## Crystals with the fluorite structure, with calculated lattice parameter a, density and band gap

For 7 crystals with the fluorite structure we calculated the lattice parameter a, density and band gap with PBE+rVV10L, using VASP 6.6.1, and collected the results in the table below. The mean atomic mass in the table is not a result of the calculations. It follows directly from the formula.

| crystal | a (Å) | density (g/cm³) | mean atomic mass (u) | band gap (eV) |
|---|---|---|---|---|
| TiO2 | 4.82 | 4.732 | 27 | 1.1 |
| HfO2 | 5.06 | 10.790 | 70 | 3.8 |
| ZrO2 | 5.11 | 6.152 | 41 | 3.3 |
| SnO2 | 5.13 | 7.408 | 50 | 0.0 |
| CoSi2 | 5.35 | 4.998 | 38 | 0.0 |
| NbSi2 | 6.04 | 4.493 | 50 | 0.0 |
| IrSn2 | 6.40 | 10.888 | 143 | 0.0 |

As a rule, the mean atomic mass is higher where the density is higher. This is a tendency, not a strict law. CoSi2 and NbSi2 are an example where the tendency fails: the density of CoSi2 is higher (4.998 g/cm³ against 4.493 g/cm³), and still its mean atomic mass, 38 u, is lower than the 50 u found for NbSi2. Although its atoms are heavier, NbSi2 is the less dense of the two. This is because the volume per atom of NbSi2 is 18.37 Å³, compared with 12.75 Å³ for CoSi2. Of the crystals listed, IrSn2 has the highest density (10.888 g/cm³) and NbSi2 the lowest (4.493 g/cm³).